**Calculated values of distance to the site's neighbours and change in volume per atom for point defects in crystals that contain nickel**

The following table reports calculated distance to the site's neighbours and change in volume per atom for 18 point defects in crystals that contain nickel, obtained with EAM in LAMMPS 22 Jul 2025.

| crystal | crystal structure | defect | mean distance to neighbours (Å) | change in volume (%) |
|---|---|---|---|---|
| NiPd | P4mm | 8.33% Ag | 2.722 | 0.7 |
| Co3Ni2Cu | P-3m1 | 16.7% Fe | 2.509 | 0.2 |
| Co3Ni4Pt | P4/mmm | 25% Cu | 2.575 | 0.6 |
| FeNiPt | P3m1 | 25% Cu | 2.563 | -3.0 |
| NiAgAuPd | Cm | 16.7% Cu | 2.744 | -0.6 |
| CoNi3PdPt3 | P-4m2 | 16.7% Cu | 2.651 | -2.1 |
| Co2NiAg | P3m1 | 12.5% Cu | 2.572 | 0.3 |
| AlNiCu2 | P2/m | 12.5% Au, +3.6% biaxial strain in the (010) plane | 2.673 | 2.3 |
| Fe3Ni4 | R3m | 8.33% Mo | 2.549 | 1.1 |
| FeNiPt2 | P4/mmm | Cu-doped, cell of 32 atoms | 2.631 | 0.0 |
| Ta2Ni | I4/mcm | 6.25% Co | 2.596 | 0.1 |
| Ni2Cu3 | R-3m | 25% Pt | 2.599 | 2.9 |
| Fe5Co2Ni3 | P2/m | 10% Pt | 2.534 | -0.1 |
| Fe3CoNi2 | P3m1 | 8.33% Pt | 2.640 | -0.3 |
| FeNi3 | Cmmm | 4.17% Cu | 2.515 | 0.3 |
| Fe3CoNi8 | Pmmm | 6.25% Al | 2.551 | 1.7 |
| ZrNi2 | cubic Laves | 25% Ti | 2.849 | -1.5 |
| Fe2NiPd | P4/mmm | 25% Co | 2.600 | 0.1 |

With a distance to the site's neighbours of 2.849 Å, ZrNi2 with 25% Ti stands at the upper end of the range, while Co3Ni2Cu with 16.7% Fe, at 2.509 Å, marks the lower end. We find no evident connection between the distance to the site's neighbours and the change in volume per atom for this set of crystals. Separating the 4 crystals that contain palladium from the rest gives mean values of the distance to the site's neighbours of 2.679 Å and 2.597 Å, respectively.